Below you'll find the static permittivity, volume per atom, electronic permittivity and maximum zone-centre phonon frequency without LO shift of 6 crystals of three elements. Everything was calculated in the unnamed plane-wave code at the PBE level.

| crystal | static relative permittivity | volume per atom (Å³) | electronic relative permittivity | max. phonon at Γ, no LO shift (cm⁻¹) |
|---|---|---|---|---|
| Sc4InN5 (R-3m) | 54 | 11.8 | 10.26 | 624.8 |
| Zn3CdS4 (P3m1) | 10 | 21.5 | 5.97 | 325.5 |
| HfTiO4 (I4_1/amd) | 27 | 12.4 | 4.96 | 887.1 |
| BaLiF3 (cubic perovskite) | 19 | 13.1 | 2.59 | 347.6 |
| RbGaF4 (I-4m2) | 6 | 19.2 | 1.95 | 589.6 |
| Rb2SiF6 (Fm-3m) | 6 | 17.9 | 1.88 | 685.7 |

Volume per atom and static permittivity mostly pull in opposite directions in this table. Zn3CdS4 and Rb2SiF6 don't follow the trend. The volume per atom of Zn3CdS4 is 21.5 Å³, that of Rb2SiF6 17.9 Å³, yet Zn3CdS4 has the higher static permittivity: 10 against 6. Of all the crystals listed, Zn3CdS4 comes out with the largest volume per atom, 21.5 Å³, while Sc4InN5 has the smallest, 11.8 Å³.